# Crystals that contain selenium, calculated degree of spin polarisation near the Fermi level, maximum atomic spin moment and Fermi velocity

FLEUR calculations with WC gave the degree of spin polarisation near the Fermi level, maximum atomic spin moment and Fermi velocity of the 6 crystals that contain selenium set out in the table. The crystal structures had been relaxed beforehand with PBEsol. The mean atomic mass given in the table is simply taken from the formula of each crystal.

| crystal | structure | degree of spin polarisation (%) | max. spin moment of an atom (μB) | mean atomic mass (u) | mean Fermi velocity (×10⁵ m/s) |
|---|---|---|---|---|---|
| VCuSeS | Pmm2 | 99.57 | 1.76 | 56 | 2.55 |
| EuSe | rock salt | 93.72 | 6.72 | 115 | 0.77 |
| KTiSe2 | R3m | 39.10 | 0.69 | 61 | 2.13 |
| VCuTeSe | Pmm2 | 99.95 | 1.85 | 80 | 2.51 |
| Ni2SeO | P4/mmm | 10.44 | 0.65 | 53 | 4.38 |
| Cr2SeS | P3m1 | 93.48 | 3.53 | 54 | 3.13 |

The Fermi velocity is highest for Ni2SeO (4.38 ×10⁵ m/s) and lowest for EuSe (0.77 ×10⁵ m/s). There is a general tendency in the table for a higher Fermi velocity to go with a lower mean atomic mass, although it does not hold for every pair. Compare VCuTeSe and KTiSe2. Although VCuTeSe has the higher Fermi velocity (2.51 ×10⁵ m/s, with 2.13 ×10⁵ m/s for KTiSe2), its mean atomic mass is higher, at 80 u against 61 u.